Volume per atom and density of crystals of two elements: calculated values

The following table covers 7 crystals of two elements. The volume per atom and density given there were calculated in MACE 0.3.16 with MACE-MPA-0. The mean atomic mass in the table is not a result of the calculations. It follows directly from the formula.

```
crystal,volume per atom (Å³),mean atomic mass (u),density (g/cm³)
LuF3 (P-3c1),10.98,58,8.768
MnNi3 (Pmmm),11.45,58,8.376
Mn2Ga (I4/mmm),12.08,60,8.230
RuRe (P3m1),14.47,144,16.486
RuW (R-3m),15.13,142,15.630
Hf3Ta2 (P3m1),20.66,179,14.424
GeSe2 (Pbcn),25.54,77,4.998
```

The volume per atom ranges from 10.98 Å³ for LuF3 to 25.54 Å³ for GeSe2. Crystals with a larger volume per atom tend, on the whole, to have a higher mean atomic mass as well. This does not hold for GeSe2 and RuRe. The volume per atom of GeSe2 is larger, at 25.54 Å³ against 14.47 Å³, but its mean atomic mass is lower, at 77 u against 144 u.